**Phonon-limited resistivity at 300 K, density and mean nearest-neighbour distance of crystals of space group Cmcm**

Here we have calculated the phonon-limited resistivity at 300 K, density and mean nearest-neighbour distance for 11 crystals of space group Cmcm, using r2SCAN as the method and the unnamed code as the program, and collected the results in a table. We should keep in mind that the mean atomic mass is fixed by the formula and is therefore not a calculated result.

| crystal | mean atomic mass (u) | resistivity from phonons at 300 K (μΩ cm) | density (g/cm³) | mean nearest-neighbour distance (Å) |
|---|---|---|---|---|
| W3Mo | 161.87 | 5.5 | 16.97 | 2.738 |
| Ta3Ru | 160.98 | 12.8 | 15.99 | 2.774 |
| Ag2Au | 137.57 | 3.2 | 13.13 | 2.892 |
| InAg2 | 110.19 | 6.3 | 9.67 | 2.932 |
| AlAg2 | 80.91 | 6.6 | 8.17 | 2.781 |
| NiCu2 | 61.93 | 2.6 | 9.30 | 2.468 |
| TiGe | 60.25 | 40.3 | 6.26 | 2.560 |
| MoB | 53.38 | 12.8 | 8.61 | 2.081 |
| ZrV2C | 51.28 | 43.5 | 6.64 | 2.279 |
| TiV2C | 40.44 | 48.0 | 5.86 | 2.217 |
| TiB | 29.34 | 15.1 | 4.60 | 2.085 |

The density and the phonon-limited resistivity at 300 K generally move in opposite directions here: where the density is higher, the phonon-limited resistivity at 300 K is usually lower. An exception can be found in Ta3Ru and NiCu2. With 15.99 g/cm³, Ta3Ru has a higher density than NiCu2 with 9.30 g/cm³, yet its phonon-limited resistivity at 300 K (12.8 μΩ cm) is higher than the phonon-limited resistivity at 300 K of NiCu2 (2.6 μΩ cm).